### Calculated elastic constant C13 and formation energy of crystals of space group I4_1md

The elastic constant C13 and formation energy given here for 8 crystals of space group I4_1md come from PBE calculations in VASP 6.6.1.

| crystal | C13 (GPa) | formation energy (eV/atom) |
|---|---|---|
| YTaO4 | 112.21 | -3.1978 |
| Ba2O3 | 49.11 | -2.0580 |
| Ba2S3 | 27.58 | -1.6203 |
| Ba2Te3 | 17.67 | -1.3595 |
| NbN | 139.59 | -1.1465 |
| TaN | 149.78 | -1.1185 |
| CaMgHN | 32.93 | -0.6094 |
| B2TeS2 | 25.41 | -0.1333 |

Knowing the formation energy says little here about the elastic constant C13.